Results for crystals with the antifluorite structure, densities of states near the Fermi level

Calculated here with WC in Elk: densities of states near the Fermi level of 8 crystals with the antifluorite structure, one row per crystal. No relaxation was part of these runs. The structures had already been relaxed with PBEsol. The mean atomic mass is not a calculated result but follows directly from the formula.

```
crystal  DOS within 0.2 eV of the Fermi level (states/eV per atom)  mean atomic mass (u)
In2Pt                                                         0.38                141.57
In2Cd                                                         0.38                114.02
Ga2Au                                                         0.31                112.14
Ga2Pt                                                         0.38                111.51
Cu2Pt                                                         0.40                107.39
Ti2Pt                                                         1.02                 96.94
Al2Pt                                                         0.39                 83.01
Ti2Ni                                                         1.77                 51.48
```

Sorting by density of states near the Fermi level roughly reverses the order by mean atomic mass, with a higher density of states near the Fermi level usually meaning a lower mean atomic mass. Not every pair follows the tendency. The density of states near the Fermi level of In2Pt is higher than that of Ga2Au (0.38 states/eV per atom versus 0.31 states/eV per atom), while its mean atomic mass of 141.57 u is higher than the 112.14 u of Ga2Au. Looking down the density of states near the Fermi level column, the values run from 0.31 states/eV per atom for Ga2Au to 1.77 states/eV per atom for Ti2Ni.